Crystals that contain tin: elastic constant C11 and mean nearest-neighbour distance

This table holds calculated values of the elastic constant C11 and mean nearest-neighbour distance for 9 crystals that contain tin. All calculations used MACE-MPA-0 and were run in MACE 0.3.16.

<table>
<tr><th>crystal</th><th>structure</th><th>C11 (GPa)</th><th>mean nearest-neighbour distance (Å)</th></tr>
<tr><td>Sn8Sb4Br3Cl</td><td>R-3m</td><td>47.0</td><td>3.1151</td></tr>
<tr><td>Sn7Se5S2</td><td>R-3m</td><td>74.3</td><td>2.9846</td></tr>
<tr><td>Si12SnC3</td><td>P3m1</td><td>122.3</td><td>2.1158</td></tr>
<tr><td>InAu6Sn</td><td>P-6m2</td><td>127.8</td><td>2.9211</td></tr>
<tr><td>Ni2AgSn</td><td>Heusler</td><td>142.2</td><td>2.6750</td></tr>
<tr><td>Ni4Ag2Au3Sn3</td><td>P-3m1</td><td>177.7</td><td>2.6637</td></tr>
<tr><td>Ni3Cu3Sn2</td><td>R3m</td><td>210.0</td><td>2.5736</td></tr>
<tr><td>Cd2SiSnO6</td><td>R3</td><td>272.0</td><td>1.9359</td></tr>
<tr><td>HfMn2SnO6</td><td>R3</td><td>287.6</td><td>2.0893</td></tr>
</table>

In most cases, the crystal with the larger mean nearest-neighbour distance has the lower elastic constant C11. Compare Ni2AgSn and Si12SnC3: Ni2AgSn has a larger mean nearest-neighbour distance, 2.6750 Å against 2.1158 Å, and still its elastic constant C11 of 142.2 GPa is higher than the 122.3 GPa of Si12SnC3. Si12SnC3 and HfMn2SnO6 have nearly the same mean nearest-neighbour distance (2.1158 Å and 2.0893 Å), but clearly different elastic constant C11: 122.3 GPa against 287.6 GPa.